Calculated minimum direct gaps for crystals that contain yttrium

We ran PBEsol calculations in GPAW on 8 crystals that contain yttrium, and what you see in the table are the resulting minimum direct gaps. Before these calculations, the crystal structures had already been relaxed with r2SCAN. Unlike the other values, the mean atomic mass doesn't come from a calculation. The formula fixes it.

| crystal | structure | mean atomic mass (u) | minimum direct gap (eV) |
|---|---|---|---|
| YAlO3 | P3m1 | 32.78 | 2.9 |
| YScAlN3 | C2/m | 33.81 | 1.1 |
| YScO3 | P3m1 | 36.37 | 3.9 |
| YSc2InO6 | R3 | 38.96 | 3.6 |
| YGaO3 | P6_3/mmc | 41.33 | 2.8 |
| LaYSc2O6 | R32 | 41.37 | 3.9 |
| Y2O3 | P-3m1 | 45.16 | 4.4 |
| YScInN3 | Pm | 48.45 | 1.2 |

Among these crystals, Y2O3 has the largest minimum direct gap, 4.4 eV, while YScAlN3 has the smallest, 1.1 eV. For minimum direct gap and mean atomic mass, there's no clear pattern across the table.